## Density, effective electron mass and maximum zone-centre phonon frequency without LO shift of crystals of three elements

The table below lists the density, effective electron mass and maximum zone-centre phonon frequency without LO shift of 11 crystals of three elements, calculated with PBE in VASP 6.6.1.

| crystal | density (g/cm³) | electron mass (mₑ) | max. phonon at Γ, no LO shift (cm⁻¹) |
|---|---|---|---|
| Cd4Te3Se (P3m1) | 5.5 | 0.048 | 173 |
| Tl3SbTe3 (R3m) | 7.0 | 0.196 | 153 |
| Li8Te3O (Pm-3m) | 3.4 | 0.390 | 477 |
| Zr3HfSe8 (P-4m2) | 6.2 | 0.523 | 226 |
| Sc4InN5 (I4/m) | 5.1 | 0.561 | 534 |
| SiGeO4 (I-4) | 2.9 | 0.565 | 981 |
| MgMnSe2 (P-3m1) | 4.8 | 0.739 | 286 |
| TlClO4 (F-43m) | 4.3 | 0.785 | 994 |
| ZrTiO4 (I-4m2) | 4.3 | 0.790 | 635 |
| NaLiC2 (Imm2) | 1.4 | 0.803 | 1872 |
| TaSbO5 (I4mm) | 4.8 | 0.896 | 982 |

The highest maximum zone-centre phonon frequency without LO shift in the table is found for NaLiC2 (1872 cm⁻¹), and the lowest maximum zone-centre phonon frequency without LO shift for Tl3SbTe3 (153 cm⁻¹). Effective electron mass and maximum zone-centre phonon frequency without LO shift follow each other loosely: the crystals with a larger effective electron mass are mostly those with a higher maximum zone-centre phonon frequency without LO shift. A counterexample is given by MgMnSe2 and Sc4InN5. Although MgMnSe2 has the larger effective electron mass (0.739 mₑ against 0.561 mₑ), a lower maximum zone-centre phonon frequency without LO shift is obtained for it (286 cm⁻¹ against 534 cm⁻¹). Averaged over the 3 crystals that contain selenium, the maximum zone-centre phonon frequency without LO shift comes to 228 cm⁻¹, while the other crystals give a mean of 828 cm⁻¹. The maximum zone-centre phonon frequency without LO shift of ZrTiO4 (635 cm⁻¹) and that of NaLiC2 (1872 cm⁻¹) differ clearly, even though their effective electron mass is almost the same (0.790 mₑ and 0.803 mₑ).